**Maximum zone-centre phonon frequency without LO shift, elastic constant C33, elastic constant C44 and elastic constant C11 for a set of crystals of space group P6_3/mmc**

The table below lists the maximum zone-centre phonon frequency without LO shift, elastic constant C33, elastic constant C44 and elastic constant C11 of 9 crystals of space group P6_3/mmc, all calculated with PET-MAD-S 1.6 in UPET.

```
crystal,"max. phonon at Γ, no LO shift (cm⁻¹)",C33 (GPa),C44 (GPa),C11 (GPa)
LiBeSb,537,45.0,10.4,143.37
GaInSe3,264,108.8,28.3,85.30
CuAu2Sn3,205,150.0,24.1,107.89
Ti3AlSi2,454,160.0,105.7,127.15
Zr4SiC3,651,250.5,131.0,310.54
Hf4SiC3,650,287.7,143.2,344.76
GaInO3,673,292.1,103.6,294.97
Ti4SiC3,668,345.6,157.9,353.38
IrRuGe,266,383.9,46.1,202.79
```

Crystals with a higher maximum zone-centre phonon frequency without LO shift tend to have a higher elastic constant C11 as well, though the trend is not strict. One pair that goes against the trend is GaInO3 and Hf4SiC3. The maximum zone-centre phonon frequency without LO shift is 673 cm⁻¹ for GaInO3 and 650 cm⁻¹ for Hf4SiC3, while the elastic constant C11 is 294.97 GPa and 344.76 GPa, so the elastic constant C11 of GaInO3 is lower despite its higher maximum zone-centre phonon frequency without LO shift.

The maximum zone-centre phonon frequency without LO shift is highest for GaInO3, at 673 cm⁻¹, and lowest for CuAu2Sn3, at 205 cm⁻¹. GaInSe3 and IrRuGe have nearly the same maximum zone-centre phonon frequency without LO shift (264 cm⁻¹ and 266 cm⁻¹), yet their elastic constant C11 differs clearly, at 85.30 GPa and 202.79 GPa. The mean maximum zone-centre phonon frequency without LO shift is 656 cm⁻¹ over the 3 crystals that contain carbon and 400 cm⁻¹ over the others.